Data on crystals of three elements: Young's modulus and minimum direct gap

For 13 crystals of three elements, the Young's modulus and minimum direct gap were calculated with rVV10 using the unnamed code, and the results are given below.

| crystal | structure | Young's modulus (GPa) | minimum direct gap (eV) |
|---|---|---|---|
| Sc2TeSe2 | R-3m | 46.4 | 1.4 |
| Ga3InS4 | P3m1 | 49.3 | 0.8 |
| Sc2PbTe4 | R-3m | 43.6 | 1.0 |
| W3MoTe8 | P-6m2 | 69.0 | 0.8 |
| WMo3Se8 | P-6m2 | 78.3 | 1.2 |
| Sn3I5Br | P3m1 | 19.1 | 1.5 |
| Ge3I5Br | P3m1 | 24.9 | 1.7 |
| W2MoO6 | P3m1 | 154.1 | 1.1 |
| H8SeC13 | P2/c | 9.6 | 2.3 |
| Pb3I5Br | P3m1 | 19.0 | 1.9 |
| Sc2Ge2Se5 | P-3m1 | 57.7 | 0.8 |
| CSO | R3m | 11.3 | 4.6 |
| Ga4Se3S | Cm | 46.1 | 0.5 |

At 154.1 GPa, the Young's modulus of W2MoO6 is the highest in the table. The lowest is that of H8SeC13, at 9.6 GPa. Across the table, the minimum direct gap tends to be smaller in crystals whose Young's modulus is higher. WMo3Se8 departs from this pattern relative to Ga4Se3S. Its Young's modulus is higher, 78.3 GPa against 46.1 GPa, while its minimum direct gap is larger, 1.2 eV against 0.5 eV. Going down the group gives a Young's modulus that falls throughout: Ge3I5Br 24.9 GPa, Sn3I5Br 19.1 GPa, Pb3I5Br 19.0 GPa.